The values in this table are defect formation energy, outward shift of the neighbours and maximum shift of a host atom for 7 point defects in crystals that contain silicon, calculated in UPET at the PET-OMat-S level.

\begin{tabular}{lrrrrr}
\hline
crystal & crystal structure & defect & defect formation energy (eV) & mean outward shift of neighbours (Å) & max. shift of a host atom (Å) \\
\hline
ZrSiS & P4/nmm & Si vacancy, cell of 23 atoms & 2.113 & -0.01 & 0.051 \\
VWMo2Si8 & I-4m2 & Si vacancy (next to 2 Mo, 5 Si, 2 V and 1 W), cell of 23 atoms & 2.705 & -0.01 & 0.102 \\
Ti5Si3 & P6\_3/mcm & Ti-on-Si antisite, cell of 32 atoms & 4.326 & 0.01 & 0.130 \\
W2MoSi5Ge & I4mm & Si vacancy (site 2 of 5), cell of 35 atoms & 1.557 & -0.02 & 0.138 \\
CoNi3Si8 & R-3m & Ni vacancy (site 1 of 2), cell of 35 atoms & 2.459 & -0.13 & 0.166 \\
Si6GeC5 & Cm & Si vacancy (site 2 of 6), cell of 35 atoms & 5.130 & 0.30 & 0.333 \\
ZnSiO3 & R32 & Si-on-Zn antisite, cell of 40 atoms & 1.847 & -0.22 & 0.434 \\
\hline
\end{tabular}

Looking at the outward shift of the neighbours, the range runs from −0.22 Å for the Si-on-Zn antisite in ZnSiO3 up to 0.30 Å for the Si vacancy in Si6GeC5. In most cases, a crystal whose defect formation energy is higher also has an outward shift of the neighbours that is larger. The trend does not hold everywhere. The Ni vacancy in CoNi3Si8 has a higher defect formation energy than the Si vacancy in ZrSiS (2.459 eV vs. 2.113 eV), and still its outward shift of the neighbours (−0.13 Å) is smaller than that of the Si vacancy in ZrSiS (−0.01 Å). The defects are neutral, and their energies are for atoms exchanged with the pure elements.